For 11 crystals of four elements I ran PBE calculations in VASP 6.6.1. The table shows the resulting density and volume per atom. The mean atomic mass column comes straight from the chemical formula, not from the calculations.

```
crystal               mean atomic mass (u)  density (g/cm³)  volume per atom (Å³)
Na4MgTe2Cl2 (I4/mmm)                    49              3.1                26.288
Al3In3AsP5 (P1)                         55              3.8                23.864
Ge2As2Te3S2 (Cm)                        82              4.9                27.914
Al2Ga3BiN6 (P3m1)                       46              6.1                12.639
ZrHfTa2O8 (C222)                        63              7.6                13.767
BaSn2PbO6 (P4/nbm)                      68              7.8                14.377
Ba2HfPbO6 (P4/mmm)                      76              8.1                15.575
ZrSn2Pb3O9 (Pmm2)                       73              8.3                14.513
HfNbCr2N2 (P4mm)                        67              9.6                11.576
Hf3Mo3Si2C4 (P-3m1)                     77              9.8                13.150
Hf2TaNbC4 (P2/m)                        85             11.9                11.828
```

Of all the entries, Ge2As2Te3S2 comes out with the largest volume per atom (27.914 Å³), while the smallest volume per atom belongs to HfNbCr2N2 (11.576 Å³). In general, the volume per atom goes down as the density goes up. Where the density is higher, the volume per atom tends to be smaller. I'd point to ZrSn2Pb3O9 and Al2Ga3BiN6 as one exception. The density is 8.3 g/cm³ for ZrSn2Pb3O9 and 6.1 g/cm³ for Al2Ga3BiN6, while the volume per atom is 14.513 Å³ for ZrSn2Pb3O9 and 12.639 Å³ for Al2Ga3BiN6, so the volume per atom of ZrSn2Pb3O9 is larger despite its higher density. The density of ZrSn2Pb3O9 is higher than that of Al2Ga3BiN6 despite the larger volume per atom, simply because the mean atomic mass of ZrSn2Pb3O9 is 73 u, against 46 u for Al2Ga3BiN6.